Crystals of three elements: isotopically pure lattice thermal conductivity at 300 K, mean nearest-neighbour distance and density

Below are 20 crystals of three elements with their isotopically pure lattice thermal conductivity at 300 K, mean nearest-neighbour distance and density. We computed them with PET-OMAD-S+D3(BJ), using UPET. The column with mean atomic mass needs no calculation. The formula fixes it.

<table>
<tr><th>crystal</th><th>structure</th><th>lattice thermal conductivity at 300 K, single isotopes (W/(m K))</th><th>mean nearest-neighbour distance (Å)</th><th>mean atomic mass (u)</th><th>density (g/cm³)</th></tr>
<tr><td>BPO4</td><td>I-4</td><td>49.29</td><td>1.4761</td><td>18</td><td>2.8</td></tr>
<tr><td>Mg2SiO4</td><td>spinel</td><td>38.34</td><td>1.7761</td><td>20</td><td>3.6</td></tr>
<tr><td>Ga3AlN4</td><td>R3m</td><td>135.14</td><td>1.9138</td><td>37</td><td>5.5</td></tr>
<tr><td>Al3InN4</td><td>Pmm2</td><td>79.54</td><td>1.9139</td><td>31</td><td>4.6</td></tr>
<tr><td>LiZnN</td><td>half-Heusler</td><td>22.96</td><td>2.0758</td><td>29</td><td>5.2</td></tr>
<tr><td>Al2BP3</td><td>Imm2</td><td>67.44</td><td>2.0959</td><td>26</td><td>2.6</td></tr>
<tr><td>Be4TeSe3</td><td>P-43m</td><td>95.51</td><td>2.2373</td><td>50</td><td>4.7</td></tr>
<tr><td>Mg2SiS4</td><td>spinel</td><td>10.56</td><td>2.2526</td><td>29</td><td>2.7</td></tr>
<tr><td>ZnBeSe2</td><td>Pmc2_1</td><td>20.92</td><td>2.2549</td><td>58</td><td>5.1</td></tr>
<tr><td>Zn3SeS2</td><td>P3m1</td><td>19.54</td><td>2.3138</td><td>57</td><td>4.8</td></tr>
<tr><td>AlGa3P4</td><td>R3m</td><td>50.94</td><td>2.3351</td><td>45</td><td>3.8</td></tr>
<tr><td>ZnCd2S3</td><td>I-4m2</td><td>9.96</td><td>2.4060</td><td>64</td><td>4.8</td></tr>
<tr><td>Al3InAs4</td><td>Pmm2</td><td>15.97</td><td>2.4528</td><td>62</td><td>4.4</td></tr>
<tr><td>MgGeAs2</td><td>I-42d</td><td>5.74</td><td>2.4572</td><td>62</td><td>4.3</td></tr>
<tr><td>Na3TeF</td><td>Pm-3m</td><td>2.08</td><td>2.4754</td><td>43</td><td>3.7</td></tr>
<tr><td>AlInAs2</td><td>P-4m2</td><td>16.33</td><td>2.4864</td><td>73</td><td>4.9</td></tr>
<tr><td>CaZn2As2</td><td>P-3m1</td><td>5.36</td><td>2.5630</td><td>64</td><td>5.5</td></tr>
<tr><td>ScNiSb</td><td>half-Heusler</td><td>16.05</td><td>2.5789</td><td>75</td><td>7.1</td></tr>
<tr><td>MgZnTe2</td><td>P6_3mc</td><td>6.40</td><td>2.6381</td><td>86</td><td>4.9</td></tr>
<tr><td>InAlSb2</td><td>P-4m2</td><td>11.44</td><td>2.6798</td><td>96</td><td>5.2</td></tr>
</table>

A higher isotopically pure lattice thermal conductivity at 300 K tends to go with a smaller mean nearest-neighbour distance. Not all crystals follow this. Be4TeSe3 has a higher isotopically pure lattice thermal conductivity at 300 K than Mg2SiO4, 95.51 W/(m K) against 38.34 W/(m K). Its mean nearest-neighbour distance, 2.2373 Å, is still larger than the 1.7761 Å of Mg2SiO4.

In isotopically pure lattice thermal conductivity at 300 K, Na3TeF sits at the bottom with 2.08 W/(m K). Ga3AlN4 sits at the top with 135.14 W/(m K). For the 3 crystals that contain nitrogen, the isotopically pure lattice thermal conductivity at 300 K averages 79.21 W/(m K). The remaining crystals average 25.99 W/(m K).